**Computed work function and maximum atomic spin moment across films that contain titanium**

The table covers 9 films that contain titanium. Each row gives work function and maximum atomic spin moment as calculated with LDA, using VASP 6.6.1. Before these calculations, PBEsol serves to relax the crystal structures.

```
crystal             crystal structure                     film  work function (eV)  max. spin moment of an atom (μB)
TiCrSe2(11-20)                  P-3m1                    7.1 Å                 4.5                              3.49
Ti2Cr2BiSb3(10-10)                  –  14 Å, Bi at the surface                 4.8                              2.81
Ti2Cr2Sb3As(10-10)                  –  14 Å, As at the surface                 4.8                              2.68
LiTiFePt(110)                   F-43m                    8.3 Å                 3.9                              2.34
TiCrN2(110)                    P4/mmm                    8.3 Å                 3.7                              2.32
TiCo3(111)                          –   8 Å, Co at the surface                 5.1                              1.08
Ti2Co3Pt3(111)                      –   8 Å, Pt at the surface                 5.6                              0.84
Sc2TiN3(110)                        –  10 Å, Ti at the surface                 4.0                              0.27
HfTiZn(001)                         –  11 Å, Hf at the surface                 4.5                              0.00
```

Here the work function and the maximum atomic spin moment seem unrelated, at least in any way the table makes clear. The crystals that contain chromium (4 of them) have a mean maximum atomic spin moment of 2.83 μB, the others one of 0.91 μB.